**Table of volume per atom and effective hole mass for crystals of space group P6_3/mmc**

This table collects calculated volume per atom and effective hole mass for 6 crystals of space group P6_3/mmc, obtained with PBEsol in VASP.

| crystal | volume per atom (Å³) | hole mass (mₑ) |
|---|---|---|
| GaInO3 | 11.6 | 1.549 |
| SrHfO3 | 14.3 | 1.570 |
| Ba3Ta2SnO9 | 16.1 | 0.845 |
| CsLaO2 | 20.5 | 1.512 |
| Na3Sb | 28.8 | 0.180 |
| CsLiSe2 | 30.6 | 0.981 |

Of all entries, CsLiSe2 has the largest volume per atom (30.6 Å³) and GaInO3 the smallest volume per atom (11.6 Å³). A larger volume per atom mostly goes with a smaller effective hole mass in this table. SrHfO3 and GaInO3 are one exception to this tendency: SrHfO3 has the larger volume per atom (14.3 Å³ against 11.6 Å³), yet its effective hole mass is larger (1.570 mₑ against 1.549 mₑ).